Values for bulk modulus, Poisson's ratio and elastic constant C44 of 8 crystals of space group R32 come from PBEsol calculations run in VASP.

| crystal | bulk modulus (GPa) | Poisson's ratio | C44 (GPa) |
|---|---|---|---|
| YInO3 | 156.6 | 0.3309 | 60.3 |
| NaLiTa2O6 | 147.3 | 0.2597 | 71.2 |
| ZnSnO3 | 170.6 | 0.3510 | 52.9 |
| YGaO3 | 173.0 | 0.3354 | 59.5 |
| CdSnO3 | 152.5 | 0.3552 | 48.8 |
| YAlO3 | 182.4 | 0.3120 | 75.8 |
| W5Mo3 | 302.3 | 0.3153 | 168.0 |
| AlInO3 | 201.0 | 0.3050 | 83.0 |

The bulk modulus and the elastic constant C44 tend to move together: higher bulk modulus, higher elastic constant C44. An exception: ZnSnO3 has a higher bulk modulus than NaLiTa2O6 (170.6 GPa, 147.3 GPa), and still its elastic constant C44 is lower (52.9 GPa, 71.2 GPa).